Using SIESTA and PW91, I worked out the band gap, ionisation energy and electron affinity of 8 films that contain indium. The results are gathered in the table. Before these calculations, I had relaxed the crystal structures with PBEsol.

| crystal | crystal structure | film | band gap (eV) | ionisation energy (eV) | electron affinity (eV) |
|---|---|---|---|---|---|
| AlIn2N3(100) | Cmc2_1 | 10.2 Å | 1.0 | 5.102 | 4.1 |
| AlInSe3(11-20) | R3c | 13.3 Å | 0.9 | 5.892 | 5.0 |
| GaIn2SbAs2(11-20) | P3m1 | 8.6 Å | 0.9 | 4.707 | 3.8 |
| ScZnInO4(11-20) | R3m | 6.8 Å | 2.0 | 5.392 | 3.4 |
| YSc2InN4(100) | I-4m2 | 9.3 Å | 1.0 | 3.499 | 2.5 |
| InAs(110) | zinc blende | 8.6 Å | 1.0 | 4.896 | 3.9 |
| In3SbAs2(100) | I-4m2 | 4.4 Å | 1.2 | 4.793 | 3.6 |
| In2O3(100) | C2/m | 17.4 Å | 0.8 | 6.405 | 5.6 |

The highest ionisation energy in the table belongs to In2O3(100), at 6.405 eV, and the lowest to YSc2InN4(100), at 3.499 eV. I see a general tendency for the electron affinity to be larger when the ionisation energy is higher. It is a tendency, not a law. The rule does not hold for ScZnInO4(11-20) compared with GaIn2SbAs2(11-20). Its ionisation energy is higher (5.392 eV versus 4.707 eV), but its electron affinity is smaller (3.4 eV versus 3.8 eV).